### Formation energy and volume per atom of crystals that contain iodine

The rows hold 11 crystals that contain iodine. Their formation energy and volume per atom are calculated values, obtained with SevenNet-0 in SevenNet 0.13.0. Mean atomic masses follow from the formulas. They are not results of the calculations.

| crystal | structure | formation energy (eV/atom) | mean atomic mass (u) | volume per atom (Å³) |
|---|---|---|---|---|
| K5I2N | P4/mmm | -0.5759 | 57.91 | 38.78 |
| LiCuAgTeS3I | P1 | -0.3737 | 66.13 | 24.86 |
| CuAg2TeS3I | Cm | -0.1349 | 78.75 | 25.45 |
| Cu2IBr | P3m1 | -0.2916 | 83.47 | 25.55 |
| AlAuAsI | R3m | -0.2770 | 106.44 | 28.11 |
| RbK2BiI6 | Fm-3m | -1.1267 | 113.40 | 54.74 |
| Cu2HgI4 | I-42m | -0.3637 | 119.33 | 34.55 |
| K2TlAuI6 | P4/mmm | -0.8217 | 124.09 | 44.62 |
| Cs2ZrI6 | Fm-3m | -1.4260 | 124.27 | 47.78 |
| PdPtAsI | P3m1 | -0.2114 | 125.83 | 21.35 |
| Hg2AsI | P3m1 | -0.0204 | 150.75 | 30.61 |

Hg2AsI has the highest formation energy in the table, -0.0204 eV/atom. Cs2ZrI6 has the lowest formation energy, -1.4260 eV/atom. Crystals with a higher formation energy tend to have a smaller volume per atom.

Hg2AsI breaks the tendency. With -0.0204 eV/atom, its formation energy is higher than the -0.3737 eV/atom of LiCuAgTeS3I. Its volume per atom of 30.61 Å³ is larger than the 24.86 Å³ of LiCuAgTeS3I. The 3 crystals that contain arsenic have a mean formation energy of -0.1696 eV/atom. The others average -0.6393 eV/atom.